Below are the shear modulus, elastic constant C13 and elastic constant C33 of 11 crystals that contain copper. They were calculated with PET-OMat-S. The program was UPET.

<table>
<tr><th>crystal</th><th>structure</th><th>shear modulus (GPa)</th><th>C13 (GPa)</th><th>C33 (GPa)</th></tr>
<tr><td>Li2Cu2MoS4</td><td>I-42m</td><td>23</td><td>35.36</td><td>70.0</td></tr>
<tr><td>La2CoCuSb4</td><td>P-4m2</td><td>26</td><td>51.61</td><td>77.9</td></tr>
<tr><td>Al6CoNiCu2</td><td>P3m1</td><td>77</td><td>51.87</td><td>268.4</td></tr>
<tr><td>NiCu6Pt</td><td>P-6m2</td><td>51</td><td>103.56</td><td>271.7</td></tr>
<tr><td>AlInNi2Cu2</td><td>P3m1</td><td>37</td><td>87.20</td><td>214.4</td></tr>
<tr><td>CoCuPt2</td><td>P-6m2</td><td>81</td><td>126.97</td><td>329.9</td></tr>
<tr><td>Ga2Cu2Pt</td><td>R3m</td><td>25</td><td>90.57</td><td>200.8</td></tr>
<tr><td>Mn2CoCuSn2</td><td>P-6m2</td><td>14</td><td>40.43</td><td>161.3</td></tr>
<tr><td>CuPTe2</td><td>R-3m</td><td>30</td><td>53.32</td><td>82.8</td></tr>
<tr><td>InNiCu2</td><td>P4/mmm</td><td>45</td><td>106.29</td><td>172.0</td></tr>
<tr><td>NiCu2Ag</td><td>P-3m1</td><td>46</td><td>88.17</td><td>217.7</td></tr>
</table>

Among these crystals, the elastic constant C13 is highest for CoCuPt2 (126.97 GPa). It is lowest for Li2Cu2MoS4 (35.36 GPa). As a rule, a higher elastic constant C33 goes with a higher elastic constant C13 in this table. Al6CoNiCu2 and InNiCu2 form an exception. Al6CoNiCu2 has the higher elastic constant C33 of the two, with 268.4 GPa against 172.0 GPa. Its elastic constant C13, however, is lower, with 51.87 GPa against 106.29 GPa.